Listed here are 7 films with (001) faces together with their mean nearest-neighbour distance, net spin moment per atom and density of states near the Fermi level, each obtained from a PBEsol calculation in VASP.

\begin{tabular}{lrrrrr}
\hline
crystal & crystal structure & film & mean nearest-neighbour distance (Å) & net moment per atom (μB) & DOS within 0.2 eV of the Fermi level (states/eV per atom) \\
\hline
Co2PdIr(001) & – & 9 Å, Ir at the surface & 2.45 & 1.1 & 1.4 \\
Fe(001) & bcc & 12.5 Å & 2.40 & 2.3 & 1.2 \\
Co(001) & – & 9 Å, Co at the surface & 2.41 & 1.7 & 1.2 \\
FeB(001) & Pnma & 9.9 Å & 1.91 & 0.8 & 0.7 \\
Mn3Ni2S5(001) & – & 12 Å, Ni at the surface & 2.27 & 1.1 & 0.6 \\
CrO2(001) & P4\_2/mnm & 7.2 Å & 1.78 & 0.7 & 0.2 \\
Mn2CdO3(001) & – & 7 Å, Mn at the surface & 2.20 & 1.7 & 0.1 \\
\hline
\end{tabular}

Crystals with a larger mean nearest-neighbour distance mostly also have a higher density of states near the Fermi level. Not every pair follows the pattern. For Mn3Ni2S5(001) and FeB(001), the mean nearest-neighbour distances are 2.27 Å and 1.91 Å, so Mn3Ni2S5(001) has the larger mean nearest-neighbour distance, yet the densities of states near the Fermi level are 0.6 states/eV per atom and 0.7 states/eV per atom, and the density of states near the Fermi level of Mn3Ni2S5(001) is the lower one. The density of states near the Fermi level ranges from 0.1 states/eV per atom for Mn2CdO3(001) to 1.4 states/eV per atom for Co2PdIr(001).